**Minimum optical phonon frequency and density of crystals of space group P4/mmm that contain carbon**

We calculated minimum optical phonon frequency and density for 11 crystals of space group P4/mmm that contain carbon with MACE-MPA-0, using MACE 0.3.16, and put the results in the table below. The mean atomic mass follows directly from the chemical formula, so no calculation was needed for it.

| crystal | min. optical phonon at Γ (cm⁻¹) | mean atomic mass (u) | density (g/cm³) |
|---|---|---|---|
| TaVC2 | 160.19 | 63.98 | 10.42 |
| Mn2FeSnC | 114.40 | 59.29 | 8.05 |
| Zn2Co6SeC | -223.43 | 57.53 | 7.26 |
| Ti2FeSnC | -68.03 | 56.46 | 6.87 |
| Zn6Cu2CO | -166.94 | 54.74 | 6.54 |
| Ti2TaNbC4 | 124.87 | 52.20 | 8.07 |
| Mn2ZnFeC | 137.19 | 48.62 | 7.02 |
| MgTiCo6C2 | 100.99 | 44.98 | 7.06 |
| VMoC2 | 77.66 | 42.73 | 7.26 |
| ZrTiCN | 185.32 | 41.28 | 6.05 |
| Ti6AlGaC2 | 125.74 | 40.79 | 4.76 |

The highest density in the table belongs to TaVC2, at 10.42 g/cm³, and the lowest to Ti6AlGaC2, at 4.76 g/cm³. Roughly speaking, crystals with a higher mean atomic mass tend to have a higher density too. One exception is Zn6Cu2CO against VMoC2: Zn6Cu2CO has the higher mean atomic mass (54.74 u versus 42.73 u), but its density is lower, 6.54 g/cm³ versus 7.26 g/cm³. So Zn6Cu2CO has the heavier atoms and still the lower density. The reason is space: its atoms take up 13.908 Å³ each, against 9.772 Å³ for VMoC2. Look for minus signs in the phonon column. A negative value here stands for an imaginary frequency, and that tells us the structure is not stable as it is.